## Maximum zone-centre phonon frequency without LO shift, Poisson's ratio, minimum optical phonon frequency and density calculated for crystals that contain arsenic

Calculations with PET-MAD-S 1.6, run in UPET, gave the maximum zone-centre phonon frequency without LO shift, Poisson's ratio, minimum optical phonon frequency and density of 10 crystals that contain arsenic, which are listed in the table.

| crystal | structure | max. phonon at Γ, no LO shift (cm⁻¹) | Poisson's ratio | min. optical phonon at Γ (cm⁻¹) | density (g/cm³) |
|---|---|---|---|---|---|
| GaInBiAs | R3m | 233.81 | 0.268 | 41.76 | 6.447 |
| GaIn3Sb2As2 | Cm | 235.91 | 0.288 | 40.25 | 5.576 |
| WAs2 | Cmc2_1 | 288.00 | 0.217 | 126.67 | 10.737 |
| AlIn4Sb3As2 | Cm | 331.28 | 0.296 | 41.07 | 5.357 |
| Al3InAs4 | P-43m | 360.95 | 0.267 | 73.45 | 4.252 |
| Al5As3P2 | Imm2 | 434.16 | 0.252 | 81.16 | 3.192 |
| In2AsP | P2_1/m | 445.71 | 0.283 | 40.24 | 5.105 |
| AlInBAs3 | Cm | 590.95 | 0.246 | 76.55 | 4.979 |
| Al2Ga3As3N2 | Imm2 | 698.01 | 0.248 | 82.20 | 4.932 |
| AlGaAsN | Pc | 782.98 | 0.284 | 70.39 | 4.427 |

Of the crystals in the table, AlIn4Sb3As2 had the highest Poisson's ratio, at 0.296, and WAs2 the lowest Poisson's ratio, at 0.217. A higher Poisson's ratio tended to go with a lower minimum optical phonon frequency in this set. Comparing AlIn4Sb3As2 with In2AsP went against the tendency: the Poisson's ratio of AlIn4Sb3As2 was higher (0.296 against 0.283), yet its minimum optical phonon frequency was higher (41.07 cm⁻¹ against 40.24 cm⁻¹). The 6 crystals that contain indium had a mean Poisson's ratio of 0.275, against 0.250 for the remaining crystals.